# Volume per atom, band gap, density and formation energy for a set of crystals that contain zinc

The volume per atom, band gap, density and formation energy given below were computed for 9 crystals that contain zinc at the PBE level, with Quantum ESPRESSO used for all runs.

```
crystal	structure	volume per atom (Å³)	band gap (eV)	density (g/cm³)	formation energy (eV/atom)
MgZnF4	P-42_1m	11.77	4.7	3.896	-2.910
V2ZnCdO7	C2	13.57	2.4	4.356	-1.989
Mg3Zn2O5	I4/mmm	9.85	2.1	4.783	-2.123
ZnCuO2	F-43m	11.98	0.0	5.574	-0.872
Zn5CdO6	P3m1	13.02	0.2	5.688	-1.321
ZnCdHgSe3	P3m1	27.94	0.0	6.095	-0.481
HfZn2SiO6	R3	10.57	3.3	6.807	-2.297
TiZnBi2O6	P4mm	14.01	1.6	7.435	-1.761
Zn2AlPt3	P4/mmm	14.58	0.0	14.101	-0.713
```

On the whole, volume per atom increases along with formation energy: where the formation energy is higher, the volume per atom is usually larger too. An exception is found for Mg3Zn2O5 and MgZnF4: Mg3Zn2O5 has the higher formation energy of the two (-2.123 eV/atom against -2.910 eV/atom), yet its volume per atom is smaller (9.85 Å³ against 11.77 Å³). The smallest volume per atom is obtained for Mg3Zn2O5 (9.85 Å³) and the largest volume per atom for ZnCdHgSe3 (27.94 Å³).

Band gaps calculated with PBE are usually smaller than measured ones. PBE usually gives volumes slightly larger than measured, and so densities slightly too low.